## Point defects in crystals that contain oxygen compared by maximum gap near the Fermi level and maximum shift of a host atom

The table lists the maximum gap near the Fermi level and maximum shift of a host atom of 8 point defects in crystals that contain oxygen. All values were calculated with r2SCAN in the unnamed plane-wave code.

```
crystal,crystal structure,defect,max. gap near the Fermi level (eV),max. shift of a host atom (Å)
Zn2SnO4,spinel,"O vacancy, cell of 27 atoms",1.059,0.2
Ba2ZrHfO6,P4/mmm,"O vacancy (next to 2 Hf), cell of 29 atoms",2.909,0.0
Sc3GaO6,R-3,"Sc vacancy (site 1 of 2), cell of 39 atoms",4.400,0.3
ThTi2O6,C2/c,"Th interstitial, cell of 37 atoms",2.923,0.5
Mg2Zn3CdO6,P3m1,"O vacancy (site 2 of 6), cell of 47 atoms",1.273,0.2
Cu3AgO2,R-3m,"H interstitial, cell of 25 atoms",0.743,0.4
ThO2,Pnma,"Li interstitial, cell of 25 atoms",3.773,0.3
Mg2VO3,Immm,"V vacancy, cell of 47 atoms",2.276,0.2
```

The maximum shift of a host atom ranges from 0.0 Å for the O vacancy in Ba2ZrHfO6 to 0.5 Å for the Th interstitial in ThTi2O6. The maximum gap near the Fermi level does not follow the maximum shift of a host atom in any clear way here.